Here you find calculated minimum direct gap, volume per atom and maximum zone-centre phonon frequency without LO shift for 9 crystals that contain oxygen. The method is PBE+U, and the program is VASP 6.6.1.

<table>
<tr><th>crystal</th><th>structure</th><th>minimum direct gap (eV)</th><th>volume per atom (Å³)</th><th>max. phonon at Γ, no LO shift (cm⁻¹)</th></tr>
<tr><td>CoAgO2</td><td>R-3m</td><td>2.26</td><td>11.21</td><td>644</td></tr>
<tr><td>ScAlCu2O4</td><td>P-3m1</td><td>2.98</td><td>11.65</td><td>728</td></tr>
<tr><td>MgZnO2</td><td>P3m1</td><td>2.26</td><td>11.94</td><td>527</td></tr>
<tr><td>Ce3ZrO8</td><td>P4/mmm</td><td>2.23</td><td>13.17</td><td>600</td></tr>
<tr><td>CaMoPb2O6</td><td>Fm-3m</td><td>1.96</td><td>14.64</td><td>800</td></tr>
<tr><td>Ba2CaMoO6</td><td>Fm-3m</td><td>2.37</td><td>15.27</td><td>766</td></tr>
<tr><td>CsLiCrO4</td><td>F-43m</td><td>3.06</td><td>19.87</td><td>899</td></tr>
<tr><td>CsLiMoO4</td><td>F-43m</td><td>4.60</td><td>22.14</td><td>896</td></tr>
<tr><td>CsLiWO4</td><td>F-43m</td><td>4.46</td><td>22.36</td><td>955</td></tr>
</table>

As a rule, a larger minimum direct gap comes with a higher maximum zone-centre phonon frequency without LO shift. There may be exceptions. Compare CoAgO2 (minimum direct gap 2.26 eV, maximum zone-centre phonon frequency without LO shift 644 cm⁻¹) with CaMoPb2O6 (minimum direct gap 1.96 eV, maximum zone-centre phonon frequency without LO shift 800 cm⁻¹). CoAgO2 has the larger minimum direct gap, yet the lower maximum zone-centre phonon frequency without LO shift. The minimum direct gap is largest for CsLiMoO4 (4.60 eV) and smallest for CaMoPb2O6 (1.96 eV).